Crystals of space group Cmcm and their computed bulk modulus, volume per atom and Debye temperature

The values of bulk modulus, volume per atom and Debye temperature below were calculated, not measured. They cover 11 crystals of space group Cmcm and were obtained with PBEsol in VASP 6.6.1.

```
crystal  bulk modulus (GPa)  volume per atom (Å³)  elastic Debye temperature (K)
Na2Li                  9.25                30.875                            174
RbAg2I3               12.79                37.157                            108
CsAgO                 22.29                29.160                            102
InBr                  22.55                30.262                            145
K2PdAs2               22.87                27.527                            192
Sn                    36.17                37.607                            182
LaCN2F               105.96                12.907                            403
MoO3                 114.58                14.079                            492
HfAl                 123.91                18.493                            361
Al2Ni                131.23                13.118                            369
LiTi2N3              140.97                10.960                            669
```

Crystals with a higher Debye temperature mostly have a higher bulk modulus as well. Na2Li and CsAgO go against the tendency. The Debye temperature is higher for Na2Li, at 174 K against 102 K. Its bulk modulus is still lower, at 9.25 GPa against 22.29 GPa. Of all entries, LiTi2N3 has the highest Debye temperature (669 K). CsAgO has the lowest (102 K).